Minimum direct gaps of crystals that contain nitrogen

Calculated values of the minimum direct gaps are reported for 6 crystals that contain nitrogen. SIESTA was used throughout, with vdW-DF-C09 as the method. Prior to these calculations, all structures were relaxed at the rev-vdW-DF2 level. The values of the mean atomic mass follow from the formula of each crystal and are not computed quantities.

<table>
<tr><th>crystal</th><th>structure</th><th>minimum direct gap (eV)</th><th>mean atomic mass (u)</th></tr>
<tr><td>Al3B5N8</td><td>Imm2</td><td>2.4</td><td>15.4</td></tr>
<tr><td>AlBN2</td><td>P-6m2</td><td>2.3</td><td>16.5</td></tr>
<tr><td>AlBN2</td><td>Amm2</td><td>3.1</td><td>16.5</td></tr>
<tr><td>GaB3P2N2</td><td>R3m</td><td>1.1</td><td>24.0</td></tr>
<tr><td>InBN2</td><td>Amm2</td><td>1.7</td><td>38.4</td></tr>
<tr><td>BSbN2</td><td>Amm2</td><td>1.6</td><td>40.1</td></tr>
</table>

A tendency for the minimum direct gap to be smaller in crystals whose mean atomic mass is higher can be seen in the table. A deviation is observed for AlBN2 (Amm2) compared with Al3B5N8. Its mean atomic mass is higher (16.5 u against 15.4 u), but its minimum direct gap (3.1 eV) is larger than that of Al3B5N8 (2.4 eV). When the crystals are grouped, the 3 that contain aluminium show a mean minimum direct gap of 2.6 eV, while the remainder show 1.5 eV. Among the crystals considered, AlBN2 (Amm2) has the largest minimum direct gap, at 3.1 eV, while the smallest minimum direct gap, 1.1 eV, is obtained for GaB3P2N2.